**Crystals of four elements, calculated effective hole mass, band gap and effective electron mass**

The table lists the effective hole mass, band gap and effective electron mass of 8 crystals of four elements, calculated with TPSS in VASP. The crystal structures were relaxed beforehand with PBE. Unlike the other columns, the mean atomic mass comes from the formula alone.

| crystal | hole mass (mₑ) | band gap (eV) | electron mass (mₑ) | mean atomic mass (u) |
|---|---|---|---|---|
| LuAl2GaO6 (R3) | 1.63 | 4.15 | 0.351 | 39.47 |
| ZrHf2Pb3O9 (Pm) | 0.62 | 2.64 | 0.333 | 80.92 |
| ScAl2InN4 (Aem2) | 1.22 | 2.19 | 0.276 | 33.72 |
| Cs2GePbI6 (P4/m) | 0.17 | 1.11 | 0.190 | 130.71 |
| YScAl2N4 (Cmmm) | 0.27 | 0.85 | 0.247 | 30.48 |
| Ag6BiSbSe6 (R3) | 0.48 | 0.74 | 0.380 | 103.70 |
| AlGaIn2N4 (Cm) | 0.25 | 0.66 | 0.092 | 47.80 |
| LiLa2RuO6 (P2_1/c) | 2.29 | 0.51 | 1.493 | 48.18 |

The largest effective electron mass belongs to LiLa2RuO6 (1.493 mₑ), the smallest effective electron mass to AlGaIn2N4 (0.092 mₑ). A larger effective hole mass tends to go with a larger effective electron mass. ScAl2InN4 is an exception: its effective hole mass is larger than that of Ag6BiSbSe6 (1.22 mₑ against 0.48 mₑ), yet its effective electron mass is smaller (0.276 mₑ against 0.380 mₑ). The effective electron mass averages 0.726 mₑ among the 3 crystals that contain oxygen and 0.237 mₑ among the others.